Table of crystals that contain hafnium with formation energy and mean nearest-neighbour distance

We calculate formation energy and mean nearest-neighbour distance for 16 crystals that contain hafnium with PBEsol, running the unnamed code, and list the results below.

```
crystal,structure,formation energy (eV/atom),mean nearest-neighbour distance (Å)
ZrHfWMo3,R3m,-0.14,2.8089
HfRe2,P6_3/mmc,-0.37,2.7214
HfTaNbRu3,P4mm,-0.40,2.7128
HfRhSb,half-Heusler,-0.95,2.6969
Hf3TiSe8,P1,-1.15,2.6072
Hf4WSi5,R-3m,-0.39,2.6008
HfS2,P2_1/c,-1.55,2.5137
HfTiNb2Si8,Cm,-0.58,2.5078
Hf3Ni4Si,Pm,-0.52,2.4774
Hf8C5,R-3m,-0.82,2.2570
Zr2HfVN4,Cmmm,-1.66,2.2175
ZrHfTi2N4,C2/m,-1.88,2.1609
Ba2Sr2HfTi2NbO12,P-4m2,-3.20,2.1374
ZrHfO4,Pc,-3.53,2.0623
HfTi2VO8,Pmm2,-2.89,1.9263
Hf4W2SiGeO16,P-4m2,-2.58,1.8387
```

The table shows the mean nearest-neighbour distance mostly following the formation energy: higher formation energy, larger mean nearest-neighbour distance. Compare Hf3Ni4Si with Hf3TiSe8: the formation energy of Hf3Ni4Si is higher (-0.52 eV/atom against -1.15 eV/atom), and still its mean nearest-neighbour distance is smaller, at 2.4774 Å against 2.6072 Å. The comparison of Hf8C5 with HfS2 yields a further exception. Here Hf8C5 shows the higher formation energy, -0.82 eV/atom against -1.55 eV/atom for HfS2, and still its mean nearest-neighbour distance is smaller, namely 2.2570 Å rather than 2.5137 Å. Mean formation energy: -3.05 eV/atom for the 4 crystals that contain oxygen, -0.87 eV/atom for all others. Among these crystals, ZrHfWMo3 shows the highest formation energy (-0.14 eV/atom), while ZrHfO4 shows the lowest (-3.53 eV/atom).

These calculations do not show whether all of these crystals can be made, and some exist only on paper.